## Crystals of three elements: Fermi velocity, volume per atom and density of states near the Fermi level

This table holds Fermi velocity, volume per atom and density of states near the Fermi level for 6 crystals of three elements, each obtained from LDA calculations run in CP2K.

| crystal | structure | mean Fermi velocity (×10⁵ m/s) | volume per atom (Å³) | DOS within 0.2 eV of the Fermi level (states/eV per atom) |
|---|---|---|---|---|
| Al2PN | P-3m1 | 10.37 | 11.35 | 0.282 |
| TiTeSe | P3m1 | 3.82 | 22.99 | 0.395 |
| HgPbBi2 | P4/mmm | 10.24 | 27.77 | 0.499 |
| AlCoAg2 | P3m1 | 3.85 | 14.23 | 0.649 |
| Mn2AsN | P-6m2 | 2.48 | 10.07 | 0.730 |
| MnFe2Si | Heusler | 1.40 | 10.27 | 0.961 |

Where the Fermi velocity is higher, the density of states near the Fermi level is usually lower. Compare HgPbBi2 with TiTeSe: Fermi velocity 10.24 ×10⁵ m/s and 3.82 ×10⁵ m/s, density of states near the Fermi level 0.499 states/eV per atom and 0.395 states/eV per atom. Here the higher Fermi velocity comes with the higher density of states near the Fermi level. Of all entries, Al2PN reaches the highest Fermi velocity (10.37 ×10⁵ m/s), while MnFe2Si has the lowest (1.40 ×10⁵ m/s).

As is usual for LDA, the volumes are likely slightly too small and the densities slightly too high.